## Effective hole mass and band gap of crystals that contain zirconium

For 15 crystals that contain zirconium, the effective hole mass and band gap were calculated with GLLB-SC using GPAW. The values are given below. All structures were relaxed with r2SCAN before these calculations were carried out. The column with the mean atomic mass is derived from the formula, not from the calculated results.

| crystal | mean atomic mass (u) | hole mass (mₑ) | band gap (eV) |
|---|---|---|---|
| ZrAl2Ru (F-43m) | 61.6 | 0.485 | 0.5 |
| Zr2Hf2SeS7 (Cm) | 70.2 | 0.569 | 1.4 |
| ZrHfSe4 (P2_1/m) | 97.6 | 0.534 | 1.4 |
| ZrCoBi (half-Heusler) | 119.7 | 0.415 | 1.4 |
| Ca2ZrSnS6 (P2_1/c) | 48.2 | 0.693 | 1.7 |
| ZrSnTeS3 (P1) | 72.3 | 1.665 | 1.8 |
| ZrWO5 (Pm) | 50.7 | 2.210 | 2.2 |
| ZrSnSe2S2 (P-4) | 72.0 | 1.580 | 2.3 |
| Zr2TeS3 (C2) | 67.7 | 1.488 | 2.5 |
| ZrTiPb2O6 (P4mm) | 64.9 | 0.635 | 3.3 |
| ZrTiO4 (Pmmm) | 33.8 | 2.857 | 3.9 |
| PbZrO3 (P4mm) | 69.3 | 0.729 | 4.2 |
| ZrHfTiPb3O9 (P3m1) | 72.2 | 0.849 | 4.6 |
| Sr2ZrO4 (I4/mmm) | 47.2 | 1.995 | 6.2 |
| Zr3HfO8 (Cmmm) | 48.3 | 3.491 | 6.7 |

The smallest effective hole mass is obtained for ZrCoBi (0.415 mₑ) and the largest effective hole mass for Zr3HfO8 (3.491 mₑ). Where a crystal has a larger effective hole mass than another, its band gap is in most cases larger as well. An exception is found for ZrWO5 and PbZrO3: ZrWO5 has the larger effective hole mass of the two (2.210 mₑ against 0.729 mₑ), yet its band gap is smaller (2.2 eV against 4.2 eV). The 7 crystals that contain oxygen have a mean effective hole mass of 1.824 mₑ. For the remaining crystals it is 0.929 mₑ.